## Computed lattice parameter c and volume per atom across crystals of space group P-6m2 that contain fluorine

The lattice parameter c and volume per atom of 9 crystals of space group P-6m2 that contain fluorine were computed in CP2K 2026.2 at the rev-vdW-DF2 level and are listed here. No calculation enters the mean atomic mass, which the formula alone fixes.

```
crystal     c (Å)  volume per atom (Å³)  mean atomic mass (u)
WSbF       13.656                 18.29                 108.2
WAsF       13.284                 15.91                  92.6
WPF        12.996                 15.02                  77.9
TaSbAs2F2  12.885                 18.13                  81.8
NbSbAs2F2  12.883                 18.23                  67.1
NbPF       12.752                 15.85                  47.6
VSbAs2F2   12.623                 17.18                  60.1
MoPF       12.602                 14.87                  48.6
ScZn2Se3F  10.078                 17.88                  61.7
```

Where the lattice parameter c is larger, the mean atomic mass is usually higher too. Compare NbPF with ScZn2Se3F: the lattice parameter c is 12.752 Å against 10.078 Å, while the mean atomic mass is 47.6 u against 61.7 u, so NbPF has the lower mean atomic mass despite the larger lattice parameter c. At 13.656 Å, the lattice parameter c of WSbF is the largest in the set, and at 10.078 Å, that of ScZn2Se3F is the smallest. For the rest of the table the mean lattice parameter c is 12.304 Å, compared with 13.312 Å for the 3 crystals that contain tungsten. Not all of these crystals are necessarily makeable, and calculations like these cannot tell. Some exist only on paper.